## On the density, formation energy and volume per atom of crystals that contain antimony

Calculations with PBE+D3(BJ) in VASP 6.6.1 provide the density, formation energy and volume per atom of the 10 crystals that contain antimony gathered in the table below.

```
crystal              density (g/cm³)  formation energy (eV/atom)  volume per atom (Å³)
B7SbP8 (P-6m2)                   2.9                      0.3549                  15.9
CdSnSbP (R3m)                    5.4                      0.0044                  29.7
Sb4Te5Se (Cm)                    6.6                     -0.0969                  30.2
BiSb3Te5S (Cm)                   6.8                     -0.1202                  30.5
Sb2Te2Se (Pm)                    6.4                     -0.1723                  29.8
Bi3SbTe6 (R3m)                   7.6                     -0.2029                  33.1
InBi2SbTe6 (Pm)                  7.3                     -0.2037                  32.2
Bi2Sb2Te2Se3S (R3m)              6.9                     -0.2554                  28.4
Mg2SbS2 (P6_3/mmc)               3.4                     -0.5977                  23.0
ScSbTe3 (R3m)                    6.1                     -0.6610                  29.8
```

The densities range from 2.9 g/cm³ for B7SbP8 up to 7.6 g/cm³ for Bi3SbTe6. The density broadly follows the volume per atom, so that crystals whose volume per atom is larger tend to have a density that is higher too. The tendency does not hold everywhere. Compared with Bi2Sb2Te2Se3S, Sb2Te2Se has the larger volume per atom (29.8 Å³ against 28.4 Å³) but a density that is lower, 6.4 g/cm³ against 6.9 g/cm³. The relation used here is simple: density is mean atomic mass divided by volume per atom, and with mass in u and volume in Å³ the result becomes g/cm³ on multiplication by 1.6605. Averaged over the 7 crystals that contain tellurium, the density comes to 6.8 g/cm³, compared with 3.9 g/cm³ for the remainder. These results do not establish that each crystal can be made, since calculations of this kind cannot show that. Some of the crystals exist only on paper.